Worked example: maximum lasting d-shell moment and maximum instantaneous d-shell moment of crystals that contain vanadium

The table holds calculated maximum lasting d-shell moment and maximum instantaneous d-shell moment for 17 crystals that contain vanadium. The method was PBEsol+DMFT, and the program was w2dynamics. Structure relaxation was done earlier, with r2SCAN. The calculations assume a paramagnet at 600 K. The mean atomic mass does not come from the calculations. It is found from the formula alone.

```
crystal            max. lasting moment of a d shell (μB)  max. instantaneous moment of a d shell (μB)  mean atomic mass (u)
LuVO4 (I4_1/amd)                                   0.033                                        1.476                 48.32
Ti3VO8 (C222)                                      0.946                                        1.531                 26.88
Ti3VO8 (Immm)                                      0.971                                        1.542                 26.88
TiVO4 (I4_1md)                                     0.775                                        1.573                 27.13
VSb3N5 (Cm)                                        0.044                                        1.584                 54.03
TaV3B4 (Imm2)                                      0.074                                        1.775                 47.13
TiVGe (P4/nmm)                                     0.153                                        1.848                 57.15
V2Ga (I4/mmm)                                      0.306                                        1.905                 57.20
V3W (Fm-3m)                                        0.399                                        1.926                 84.17
V2In (I4/mmm)                                      0.287                                        1.941                 72.23
VCo2Si2 (I4/mmm)                                   0.744                                        2.085                 45.00
VGaO3 (R3c)                                        1.954                                        2.141                 33.73
VCrB4 (Pmma)                                       1.085                                        2.148                 24.36
VIrO4 (Cmmm)                                       1.692                                        2.176                 51.19
V2Zn5Fe (P-4m2)                                    1.221                                        2.367                 60.58
V2Co4SiGe3 (Amm2)                                  2.069                                        2.692                 58.36
CsVCl3 (P6_3/mmc)                                  2.914                                        3.005                 58.04
```

The maximum instantaneous d-shell moment ranges from 1.476 μB for LuVO4 to 3.005 μB for CsVCl3. As a rule, the maximum instantaneous d-shell moment is larger in the crystals whose maximum lasting d-shell moment is larger. The rule is not strict. Ti3VO8 (Immm) has a larger maximum lasting d-shell moment than V2In (0.971 μB against 0.287 μB). Yet its maximum instantaneous d-shell moment is smaller: 1.542 μB against 1.941 μB. Take the 4 crystals that contain titanium. Their maximum instantaneous d-shell moment is 1.623 μB on average. The remaining crystals average 2.094 μB.